Calculated values of the density, formation energy and mean nearest-neighbour distance for 10 crystals of two elements are summarized below. The calculations used rVV10 as implemented in the unnamed plane-wave code. Unlike the other columns, the mean atomic mass is fixed by the formula and was not calculated.

| crystal | structure | mean atomic mass (u) | density (g/cm³) | formation energy (eV/atom) | mean nearest-neighbour distance (Å) |
|---|---|---|---|---|---|
| Sb2Se3 | Pnma | 96 | 5.5 | -0.247 | 2.7173 |
| PbI2 | R-3m | 154 | 5.9 | -0.991 | 3.2788 |
| BN | rock salt | 12 | 3.8 | 0.623 | 1.7641 |
| In3Ge2 | R-3m | 98 | 6.5 | 0.168 | 3.1912 |
| MgO | rock salt | 20 | 3.5 | -2.917 | 2.1260 |
| WO2 | fluorite | 72 | 11.6 | -1.589 | 2.1545 |
| Se2C | P4_2/mnm | 57 | 3.2 | 0.688 | 1.7120 |
| CrSe2 | P-3m1 | 70 | 5.6 | -0.417 | 2.5138 |
| ReTe2 | CdI2 type | 147 | 9.1 | 0.355 | 2.7478 |
| VTe2 | P6_3/mmc | 102 | 6.4 | -0.232 | 2.7422 |

Crystals with a larger mean nearest-neighbour distance tend to have a higher mean atomic mass as well, although the trend is not strict. BN runs against this trend. Its mean nearest-neighbour distance is larger than that of Se2C (1.7641 Å against 1.7120 Å), yet its mean atomic mass is lower (12 u against 57 u).